# The formation energy, volume per atom and density of crystals of three elements

For 13 crystals of three elements, the table gives the formation energy, volume per atom and density. These are calculated values, obtained with LDA in CP2K. Only the mean atomic mass is not a calculated result. It is obtained from the chemical formula.

```
crystal            formation energy (eV/atom)  mean atomic mass (u)  volume per atom (Å³)  density (g/cm³)
Ga2BiSb (P4mm)                           0.06                117.55                24.946              7.8
Na4CuO3 (Cc)                            -1.23                 25.44                13.449              3.1
Cd4TeSe3 (P4/mmm)                       -0.38                101.77                23.153              7.3
Hg4Te3Se (Pmm2)                         -0.15                158.02                32.414              8.1
Si3Ge3C2 (P3m1)                          0.46                 40.77                14.842              4.6
TiNiSi2 (Pmmn)                          -0.54                 40.68                12.665              5.3
Sn2TeSe3 (C2/m)                         -0.25                100.32                26.252              6.3
MgH2O2 (P-3m1)                          -1.98                 11.66                 7.553              2.6
Ti2FeS4 (C2/m)                          -1.45                 39.97                14.272              4.7
In4SbAs3 (P-43m)                        -0.17                100.73                29.119              5.7
In4SbAs3 (Amm2)                         -0.16                100.73                29.156              5.7
In4Sb3P (Pmm2)                          -0.11                106.94                31.312              5.7
Hg4TeSe3 (Pmm2)                         -0.18                145.86                29.514              8.2
```

Of all the crystals listed, Si3Ge3C2 has the highest formation energy (0.46 eV/atom) and MgH2O2 the lowest (-1.98 eV/atom). If you sort the crystals by formation energy, the mean atomic mass mostly increases along with it, though a few crystals break the pattern. One exception is Si3Ge3C2, with a formation energy of 0.46 eV/atom and a mean atomic mass of 40.77 u, compared with Hg4TeSe3, with a formation energy of -0.18 eV/atom and a mean atomic mass of 145.86 u. Its formation energy is higher, but its mean atomic mass is lower.